## Crystals that contain carbon: elastic constant C44, elastic constant C13, formation energy and elastic constant C33

Calculations with PET-OMat-S in UPET provide the elastic constant C44, elastic constant C13, formation energy and elastic constant C33 of the 9 crystals that contain carbon gathered in the table below.

```
crystal    structure  C44 (GPa)  C13 (GPa)  formation energy (eV/atom)  C33 (GPa)
Hf2WMo2C5       R-3m        199        206                      -0.328        457
HfWSiC           R3m         18        154                      -0.303        281
HfNbMo2C2       P3m1         69        138                      -0.392        365
HfNbSiC          R3m         31        137                      -0.583        243
ZrHf2B2C        P3m1        129        135                      -0.597        249
VAlSiC           R3m         88         94                      -0.183        321
Hf6VSiC4       P-6m2        105         93                      -0.715        277
LaCeB8C4      I4/mmm         76         84                      -0.009        583
ZrHfSiC       P4/mmm         42         66                      -0.388        316
```

The highest formation energy in the table belongs to LaCeB8C4 and the lowest to Hf6VSiC4, the two values being -0.009 eV/atom and -0.715 eV/atom. The formation energy and the elastic constant C33 tend to go together: where the formation energy is higher, the elastic constant C33 is mostly higher as well. A departure from this tendency is seen for HfWSiC and HfNbMo2C2. Of the two, HfWSiC has the higher formation energy, -0.303 eV/atom compared with -0.392 eV/atom, whereas its elastic constant C33, 281 GPa, is lower than the 365 GPa of HfNbMo2C2. HfNbSiC and Hf6VSiC4 form another such case. The formation energy of HfNbSiC (-0.583 eV/atom) is higher than that of Hf6VSiC4 (-0.715 eV/atom), and still the elastic constant C33 of HfNbSiC is lower, at 243 GPa compared with 277 GPa. These results do not establish that each crystal can be made, since calculations of this kind cannot show that. Some of the crystals exist only on paper.